Computed volume per atom and density for crystals of space group Pmmn

For 13 crystals of space group Pmmn I computed the volume per atom and density with PBE. The calculations were carried out in VASP 6.6.1, and the table summarizes the results. The mean atomic mass column requires no calculation, as it is determined by the formula of each crystal.

| crystal | volume per atom (Å³) | mean atomic mass (u) | density (g/cm³) |
|---|---|---|---|
| TaN | 10.81 | 97 | 15.0 |
| PbO | 23.17 | 112 | 8.0 |
| LaBe2 | 17.59 | 52 | 4.9 |
| SiF | 21.27 | 24 | 1.8 |
| Si3Br | 24.36 | 41 | 2.8 |
| Ag | 17.68 | 108 | 10.1 |
| ZnBe3Se | 14.08 | 34 | 4.0 |
| NaC2 | 12.72 | 16 | 2.0 |
| Hf | 22.47 | 178 | 13.2 |
| ZnPb2N2 | 27.67 | 102 | 6.1 |
| BeB2C2 | 7.83 | 11 | 2.3 |
| KBr | 37.97 | 60 | 2.6 |
| Tm2MgC2 | 17.22 | 77 | 7.4 |

On the whole, the density rises with the mean atomic mass: where the mean atomic mass is higher, the density is mostly higher too. This does not hold for PbO and TaN. Although PbO has the higher mean atomic mass (112 u against 97 u), its density (8.0 g/cm³) is lower than that of TaN (15.0 g/cm³). The lower density of PbO compared with TaN, despite its heavier atoms, follows from its volume per atom: 23.17 Å³ for PbO against 10.81 Å³ for TaN. A further exception is found for SiF and BeB2C2: SiF has the higher mean atomic mass (24 u against 11 u), yet its density of 1.8 g/cm³ is lower than the 2.3 g/cm³ of BeB2C2. Despite its heavier atoms, SiF has the lower density, because its atoms take up more room than those of BeB2C2 (21.27 Å³ against 7.83 Å³ per atom). The calculated density is lowest for SiF, with 1.8 g/cm³, and highest for TaN, with 15.0 g/cm³.